### Computed mean nearest-neighbour distance and density of states near the Fermi level of films that contain palladium

We calculated mean nearest-neighbour distance and density of states near the Fermi level for 13 films that contain palladium. The runs used PBE in the unnamed plane-wave code. Results are in the table.

| crystal | crystal structure | film | mean nearest-neighbour distance (Å) | DOS within 0.2 eV of the Fermi level (states/eV per atom) |
|---|---|---|---|---|
| ZnPd(101) | – | 9 Å, Zn at the surface | 2.6284 | 0.33 |
| NiPdSi2(010) | P2_1/m | 3.4 Å | 2.2258 | 0.52 |
| Al2InPd6Sb3(100) | – | 8 Å, Al at the surface | 2.6612 | 0.42 |
| Hf4CdPd(100) | C2/m | 17.8 Å | 2.9496 | 1.09 |
| Zn2NiPd(110) | Pmmm | 8.6 Å | 2.5288 | 0.38 |
| PdPtF6(11-20) | R-3 | 5.3 Å | 1.9288 | 1.38 |
| PdPt5Si3(100) | C2 | 12.3 Å | 2.4403 | 0.35 |
| Co3Ag2Pd(11-20) | – | 8 Å, Pd at the surface | 2.5100 | 1.17 |
| FeCoPd2(110) | Pmmm | 8.7 Å | 2.5423 | 0.94 |
| CoPd(100) | C2/m | 8.7 Å | 2.4963 | 1.28 |
| NiPdGe2(100) | Pmn2_1 | 5.4 Å | 2.3839 | 0.46 |
| PdSe2(111) | Pa-3 | 3.7 Å | 2.4297 | 0.56 |
| CoPdO2(10-10) | R-3m | 5.8 Å | 1.8741 | 0.75 |

PdPtF6(11-20) has the highest density of states near the Fermi level in the table, at 1.38 states/eV per atom. ZnPd(101) has the lowest, at 0.33 states/eV per atom. The mean nearest-neighbour distance does not follow the density of states near the Fermi level in any clear way in this set. For crystals that contain cobalt (4 of them), the average density of states near the Fermi level is 1.03 states/eV per atom. For the others it is 0.61 states/eV per atom.